### Calculated product of resistivity and mean free path and volume per atom for crystals of two elements

For this exercise we calculated the product of resistivity and mean free path and volume per atom of 14 crystals of two elements with PBE, using VASP, and collected the results in the table.

```json
[
  {"crystal": "TiCu (P3m1)", "resistivity × mean free path (×10⁻¹⁶ Ω m²)": 12.29, "volume per atom (Å³)": 14.7},
  {"crystal": "FeNi3 (Cu3Au type)", "resistivity × mean free path (×10⁻¹⁶ Ω m²)": 8.46, "volume per atom (Å³)": 11.1},
  {"crystal": "LiAu3 (Cu3Au type)", "resistivity × mean free path (×10⁻¹⁶ Ω m²)": 12.25, "volume per atom (Å³)": 16.7},
  {"crystal": "CuRh (NiAs type)", "resistivity × mean free path (×10⁻¹⁶ Ω m²)": 5.93, "volume per atom (Å³)": 13.3},
  {"crystal": "PtTe2 (CdI2 type)", "resistivity × mean free path (×10⁻¹⁶ Ω m²)": 19.37, "volume per atom (Å³)": 25.9},
  {"crystal": "Al2Cu (antifluorite)", "resistivity × mean free path (×10⁻¹⁶ Ω m²)": 9.32, "volume per atom (Å³)": 16.1},
  {"crystal": "Ca3La (Cu3Au type)", "resistivity × mean free path (×10⁻¹⁶ Ω m²)": 15.02, "volume per atom (Å³)": 41.4},
  {"crystal": "CuPt3 (Cu3Au type)", "resistivity × mean free path (×10⁻¹⁶ Ω m²)": 7.11, "volume per atom (Å³)": 14.8},
  {"crystal": "WMo (CsCl type)", "resistivity × mean free path (×10⁻¹⁶ Ω m²)": 7.32, "volume per atom (Å³)": 16.0},
  {"crystal": "AuW3 (Fm-3m)", "resistivity × mean free path (×10⁻¹⁶ Ω m²)": 7.60, "volume per atom (Å³)": 16.6},
  {"crystal": "FeNi3 (I4/mmm)", "resistivity × mean free path (×10⁻¹⁶ Ω m²)": 7.82, "volume per atom (Å³)": 11.1},
  {"crystal": "BaRu2 (P6/mmm)", "resistivity × mean free path (×10⁻¹⁶ Ω m²)": 14.00, "volume per atom (Å³)": 26.0},
  {"crystal": "Hf2Cd (I4/mmm)", "resistivity × mean free path (×10⁻¹⁶ Ω m²)": 16.73, "volume per atom (Å³)": 21.9},
  {"crystal": "LaAg (CsCl type)", "resistivity × mean free path (×10⁻¹⁶ Ω m²)": 11.18, "volume per atom (Å³)": 28.1}
]
```

In most cases, the crystal with the larger volume per atom also has the larger product of resistivity and mean free path. A counterexample is found in AuW3 and TiCu: 16.6 Å³ against 14.7 Å³ in volume per atom, so AuW3 has the larger volume per atom, but 7.60 ×10⁻¹⁶ Ω m² against 12.29 ×10⁻¹⁶ Ω m² in product of resistivity and mean free path, so its product of resistivity and mean free path is smaller.

Keep in mind that PBE usually gives volumes slightly larger than measured ones, and so densities that are slightly too low.